Band gap and ionisation energy of single layers

This table gathers calculated values of the band gap and ionisation energy for 9 single layers. All of them come from PBEsol calculations run in Quantum ESPRESSO 7.5. The geometries entering the workflow had already been relaxed using LDA, not the method of the property calculations.

```json
[
  {"crystal": "GeS", "band gap (eV)": 1.18, "ionisation energy (eV)": 4.4},
  {"crystal": "Pb2SeS", "band gap (eV)": 1.29, "ionisation energy (eV)": 4.3},
  {"crystal": "PbBr2", "band gap (eV)": 2.69, "ionisation energy (eV)": 6.8},
  {"crystal": "Pb4I7Br", "band gap (eV)": 2.45, "ionisation energy (eV)": 6.3},
  {"crystal": "PbIBr", "band gap (eV)": 2.33, "ionisation energy (eV)": 6.3},
  {"crystal": "GeSe", "band gap (eV)": 0.80, "ionisation energy (eV)": 4.2},
  {"crystal": "Cd2SeS", "band gap (eV)": 0.41, "ionisation energy (eV)": 4.9},
  {"crystal": "PbI2", "band gap (eV)": 2.46, "ionisation energy (eV)": 6.2},
  {"crystal": "SnO", "band gap (eV)": 3.02, "ionisation energy (eV)": 5.6}
]
```

For most pairs of crystals in the table, the one whose band gap is larger also has the higher ionisation energy. A counterexample appears with SnO and Pb4I7Br: with 3.02 eV against 2.45 eV, SnO has the larger band gap, and still its ionisation energy is lower, at 5.6 eV compared with 6.3 eV. If the crystals that contain selenium are taken separately, their 3 values of band gap average 0.83 eV, whereas the others average 2.35 eV.